# Volume per atom and Poisson's ratio of crystals that contain gold

Calculations with PBE in Quantum ESPRESSO provided the volume per atom and Poisson's ratio of the 10 crystals that contain gold in the table. The mean atomic mass is not a calculated result but follows directly from the chemical formula.

| crystal | volume per atom (Å³) | mean atomic mass (u) | Poisson's ratio |
|---|---|---|---|
| Be5Au (F-43m) | 9.491 | 40.34 | 0.1703 |
| Al2Au (antifluorite) | 18.540 | 83.64 | 0.3378 |
| ZrCu2Au (Heusler) | 15.607 | 103.82 | 0.3703 |
| MnAu (CsCl type) | 16.641 | 125.95 | 0.3594 |
| AuSn3 (Cu3Au type) | 24.961 | 138.28 | 0.4464 |
| AuPd (P4/mmm) | 16.576 | 151.69 | 0.3768 |
| Au3Pd (Cu3Au type) | 17.224 | 174.33 | 0.4255 |
| AuPt (CsCl type) | 16.742 | 196.03 | 0.4256 |
| AuPt (R-3m) | 16.674 | 196.03 | 0.3899 |
| AuBi2 (fluorite) | 29.507 | 204.98 | 0.4500 |

The Poisson's ratio ranges from 0.1703 for Be5Au to 0.4500 for AuBi2. In general, the mean atomic mass is higher where the Poisson's ratio is higher. AuSn3 and AuPt (R-3m) do not follow this trend. AuSn3 has the higher Poisson's ratio (0.4464 against 0.3899), but its mean atomic mass is lower (138.28 u against 196.03 u).